Using PET-OMAD-S in UPET, we calculate the surface energy and mean nearest-neighbour distance for each of 13 films with (001) faces. The table shows the values.

| crystal | crystal structure | film | surface energy (J/m²) | mean nearest-neighbour distance (Å) |
|---|---|---|---|---|
| PbTe(001) | rock salt | 12.9 Å | 0.19 | 3.053 |
| Hf2Cu(001) | I4/mmm | 22.0 Å | 2.28 | 2.786 |
| Al3Ag(001) | C2/m | 9.6 Å | 0.97 | 2.737 |
| WMo(001) | P2_1/m | 15.4 Å | 3.62 | 2.633 |
| WMo6(001) | C2/m | 10.4 Å | 3.30 | 2.594 |
| BaF2(001) | Pnma | 16.0 Å | 0.44 | 2.580 |
| WSi2(001) | I4/mmm | 3.9 Å | 2.47 | 2.563 |
| TiSi2(001) | Cmcm | 5.3 Å | 1.94 | 2.474 |
| CdO(001) | rock salt | 18.8 Å | 0.63 | 2.340 |
| ZrHfN2(001) | I4_1/amd | 9.0 Å | 1.43 | 2.194 |
| Ta2NbC3(001) | I4/mmm | 20.0 Å | 1.55 | 2.177 |
| Cu2S(001) | P4_32_12 | 5.2 Å | 0.58 | 2.162 |
| Ti3CN2(001) | Immm | 9.0 Å | 2.83 | 2.046 |

The surface energy is highest for WMo(001), at 3.62 J/m², and lowest for PbTe(001), at 0.19 J/m². For these crystals, the surface energy tells us little about the mean nearest-neighbour distance: the two show no clear relation. We split the table into the 3 crystals that contain tungsten and the others. The mean surface energy is 3.13 J/m² for the first group and 1.28 J/m² for the second.